### Crystals that contain cobalt compared by density, volume per atom and formation energy

Using VASP and PBEsol, the density, volume per atom and formation energy were calculated for 11 crystals that contain cobalt, as listed in the table below. The column for the mean atomic mass is taken from the formula rather than from the calculations.

```
crystal      structure  density (g/cm³)  volume per atom (Å³)  formation energy (eV/atom)  mean atomic mass (u)
MnFe2Co2Ni7       Amm2              9.0                10.643                      -0.058                    58
TaAl3Co6Ni2       Pmm2              8.8                11.573                      -0.277                    61
FeCo2Pd2          C2/m             10.3                12.435                       0.051                    77
Co5Ni3SiGe3       P3m1              9.0                11.046                      -0.304                    60
Co2GeP           P-6m2              7.5                12.309                      -0.438                    55
CoSe2             Pa-3              7.7                15.687                      -0.377                    72
Co2NiAuSn4        P2/m              9.9                17.825                      -0.174                   106
Mg2CdCoO4           Pm              4.6                12.772                      -1.716                    35
Co6Pd            P-3m1              9.9                11.065                       0.061                    66
MgCo3O4             Pm              5.0                11.043                      -1.136                    33
Li4Co3NiO8        R-3m              5.1                 7.979                      -1.534                    24
```

Crystals with a larger volume per atom mostly have a higher mean atomic mass as well. Mg2CdCoO4 does not fit this tendency. Its volume per atom is larger than that of Co6Pd (12.772 Å³ against 11.065 Å³), yet its mean atomic mass is lower (35 u against 66 u). Co2GeP and Co5Ni3SiGe3 are a further exception. Co2GeP has the larger volume per atom (12.309 Å³ against 11.046 Å³), yet its mean atomic mass is lower (55 u against 60 u). With a volume per atom of 11.065 Å³, Co6Pd is very close to MgCo3O4 at 11.043 Å³. In mean atomic mass, however, the two are well apart, at 66 u and 33 u.

Not every crystal here has necessarily been made. Calculations like these cannot tell which ones can be, and some exist only on paper.